Calculated values of volume per atom and formation energy for crystals that contain sulfur

This table collects our MACE-MPA-0 results for the volume per atom and formation energy of 10 crystals that contain sulfur. We run all calculations in MACE.

```
crystal	structure	volume per atom (Å³)	formation energy (eV/atom)
LuTlSeS	R3m	27.0	-1.431
LiVS2	P-3m1	15.4	-1.086
AlGaIn2S5O	Cm	19.6	-0.833
Pb8Se5S3	Pm	29.2	-0.561
ZnPb3S4	R-3m	24.2	-0.476
Sn7Se5S2	R-3m	26.9	-0.425
SiGeS4	P2_1	25.1	-0.395
NiS	R3m	13.9	-0.357
Ge3SnSe2S2	Imm2	25.4	-0.259
CuGeAsS	R3m	20.7	-0.228
```

CuGeAsS has the highest formation energy in the table, -0.228 eV/atom, and LuTlSeS has the lowest formation energy, -1.431 eV/atom. We find no clear link between volume per atom and formation energy here. For the remaining crystals the mean formation energy is -0.738 eV/atom, while for the 3 that contain germanium it is -0.294 eV/atom. We find nearly the same volume per atom for LuTlSeS and Sn7Se5S2, 27.0 Å³ and 26.9 Å³, while their values of formation energy, -1.431 eV/atom and -0.425 eV/atom, differ clearly.